### Crystals of space group Pm-3m that contain bromine: calculated lattice parameter a, longitudinal speed of sound, bulk modulus and Debye temperature

This table lists 15 crystals of space group Pm-3m that contain bromine together with their lattice parameter a, longitudinal speed of sound, bulk modulus and Debye temperature, each computed with PET-OMAD-S as implemented in UPET.

| crystal | a (Å) | longitudinal speed of sound (km/s) | bulk modulus (GPa) | elastic Debye temperature (K) |
|---|---|---|---|---|
| Cs3RbBr4 | 7.1170 | 2.3 | 12.45 | 117.57 |
| Rb4Br3F | 6.6622 | 2.8 | 15.25 | 156.03 |
| K3AgBr4 | 6.3003 | 2.8 | 17.09 | 161.09 |
| Na4I3Br | 6.3057 | 2.8 | 16.85 | 168.85 |
| RbAg3Br4 | 5.9777 | 2.9 | 34.50 | 146.22 |
| KAg3Br4 | 5.8593 | 3.2 | 42.04 | 157.95 |
| Na4IBr3 | 6.0717 | 3.2 | 19.66 | 197.75 |
| CuAg3Br4 | 5.5922 | 3.2 | 56.02 | 148.41 |
| Rb4BrF3 | 6.1125 | 3.3 | 22.72 | 196.30 |
| K4HBr3 | 6.4428 | 3.3 | 15.47 | 194.82 |
| Na3AgBr4 | 5.8399 | 3.4 | 29.77 | 200.62 |
| Cu3AgBr4 | 5.3947 | 3.5 | 66.04 | 150.25 |
| Li4IBr3 | 5.5573 | 3.7 | 28.26 | 253.32 |
| K4BrF3 | 5.8083 | 3.9 | 21.51 | 258.88 |
| Li4BrCl3 | 5.1652 | 4.9 | 34.03 | 369.30 |

Cs3RbBr4 shows the largest lattice parameter a of the set (7.1170 Å). At the other end lies Li4BrCl3, with 5.1652 Å. On the whole, the data show an inverse tendency, with a lower bulk modulus mostly found alongside a larger lattice parameter a.

KAg3Br4 and Li4IBr3 run counter to this tendency. The lattice parameter a of KAg3Br4 (5.8593 Å) exceeds that of Li4IBr3 (5.5573 Å), whereas the bulk modulus of KAg3Br4 (42.04 GPa) is higher than that of Li4IBr3 (28.26 GPa). Despite an almost identical lattice parameter a, at 5.5922 Å for CuAg3Br4 and 5.5573 Å for Li4IBr3, the two crystals differ markedly in bulk modulus: 56.02 GPa against 28.26 GPa.